The Fermi velocity and density of states near the Fermi level of crystals of space group R-3m

In the following table I have gathered the Fermi velocity and density of states near the Fermi level of 12 crystals of space group R-3m, which were obtained from PBE calculations carried out in VASP. These calculations start from crystal structures which had been relaxed with PBEsol beforehand. While the other values come from the calculations, the mean atomic mass is fixed by the formula of each crystal.

| crystal | mean atomic mass (u) | mean Fermi velocity (×10⁵ m/s) | DOS within 0.2 eV of the Fermi level (states/eV per atom) |
|---|---|---|---|
| LiNiO2 | 24.41 | 1.644 | 0.6 |
| LiMoO2 | 33.72 | 6.583 | 0.2 |
| Ti2SiC | 33.96 | 4.081 | 0.5 |
| Mn2PCl | 44.08 | 2.762 | 0.6 |
| Zr2CN | 52.12 | 8.167 | 0.3 |
| Sr2N | 63.08 | 4.651 | 0.3 |
| Zr2SeN | 68.86 | 4.826 | 0.4 |
| Ga2SbF | 70.05 | 8.655 | 0.2 |
| Ga2SbCl | 74.16 | 5.568 | 0.5 |
| FePd | 81.13 | 3.953 | 0.8 |
| Ga2SbBr | 85.28 | 6.048 | 0.5 |
| AgPt | 151.48 | 8.459 | 0.4 |

In most cases, the crystals with a higher density of states near the Fermi level are the ones whose Fermi velocity is lower, so the two properties tend to change in opposite directions. An example that breaks the trend is Ga2SbBr, whose density of states near the Fermi level of 0.5 states/eV per atom is higher than the 0.3 states/eV per atom of Sr2N, but whose Fermi velocity of 6.048 ×10⁵ m/s is higher than the 4.651 ×10⁵ m/s of Sr2N. At 8.655 ×10⁵ m/s, the Fermi velocity of Ga2SbF is the highest in the table, whereas LiNiO2 has the lowest Fermi velocity, with 1.644 ×10⁵ m/s. When only one element is changed down a group, as in Ga2SbF 8.655 ×10⁵ m/s, Ga2SbCl 5.568 ×10⁵ m/s, Ga2SbBr 6.048 ×10⁵ m/s, the Fermi velocity goes up at some steps and down at others.